Table of minimum direct gap, electron affinity and ionisation energy for films that contain oxygen

This table gives the minimum direct gap, electron affinity and ionisation energy for 12 films that contain oxygen. The values come from calculations with HISS, done in the unnamed code. The crystal structures had been relaxed with HSE06 before these calculations.

| crystal | crystal structure | film | minimum direct gap (eV) | electron affinity (eV) | ionisation energy (eV) |
|---|---|---|---|---|---|
| SrTa2O6(11-20) | P-31m | 5.3 Å | 6.8 | 1.661 | 8.374 |
| TeO2(100) | P2_12_12_1 | 4.3 Å | 5.5 | 1.839 | 7.330 |
| HfO2(110) | Pca2_1 | 7.2 Å | 6.0 | 1.400 | 7.348 |
| CaMoO4(101) | I4_1/a | 9.5 Å | 6.1 | 1.807 | 7.922 |
| Sr2SnO4(110) | Cmce | 7.8 Å | 4.8 | 1.744 | 6.524 |
| SrCa4O5(010) | C2/m | 5.1 Å | 3.1 | 1.308 | 4.381 |
| BeO(101) | P4_2/mnm | 9.3 Å | 8.0 | 1.087 | 9.090 |
| AlAgO2(10-10) | P6_3/mmc | 5.0 Å | 4.8 | 2.954 | 6.159 |
| Pb3O4(100) | Pbam | 17.0 Å | 3.0 | 4.329 | 6.940 |
| BaMoO4(001) | I4_1/a | 6.3 Å | 6.4 | 2.151 | 8.568 |
| Ba3ZnN2O(110) | P4/mmm | 8.6 Å | 1.7 | 1.297 | 3.025 |
| Ga2O3(100) | Pbcn | 11.0 Å | 5.1 | 3.075 | 8.139 |

The electron affinity ranges from 1.087 eV for BeO(101) to 4.329 eV for Pb3O4(100). For these crystals, the electron affinity and the minimum direct gap appear unrelated.